Calculated minimum optical phonon frequency, band gap and Debye temperature for crystals that contain sodium

Using VASP 6.6.1 with PBE, the minimum optical phonon frequency, band gap and Debye temperature were calculated for 9 crystals that contain sodium, and the results are collected in the table below. It should be said that the mean atomic mass is taken from the formula and not from the calculations.

| crystal | min. optical phonon at Γ (cm⁻¹) | mean atomic mass (u) | band gap (eV) | elastic Debye temperature (K) |
|---|---|---|---|---|
| Cs2NaInF6 (Fm-3m) | 68 | 51.8 | 5.3 | 239 |
| Cs2NaBiF6 (Fm-3m) | 36 | 61.2 | 5.0 | 215 |
| Na4Br3Cl (Pm-3m) | 57 | 45.9 | 4.3 | 228 |
| NaInF4 (R-3m) | 108 | 35.6 | 4.0 | 324 |
| Na2O (antifluorite) | 231 | 20.7 | 1.9 | 485 |
| NaMgSb (P4/nmm) | 76 | 56.4 | 1.0 | 235 |
| Na4VSbAs4 (I222) | 52 | 56.4 | 0.9 | 183 |
| NaAgTe (P4/nmm) | 31 | 86.2 | 0.4 | 164 |
| Na2LiSbI6 (P4/m) | -70 | 93.6 | 0.2 | 103 |

As a rough trend, the Debye temperature is higher for crystals whose minimum optical phonon frequency is higher. An exception is NaMgSb: its minimum optical phonon frequency is higher than that of Cs2NaInF6 (76 cm⁻¹ against 68 cm⁻¹), yet its Debye temperature is lower (235 K against 239 K). Taking only the 3 crystals that contain antimony, the mean minimum optical phonon frequency comes out as 19 cm⁻¹, compared with 88 cm⁻¹ for the remaining ones.

In the table of phonon frequencies, a negative value stands for an imaginary frequency. An imaginary frequency means that the structure is not stable in this form.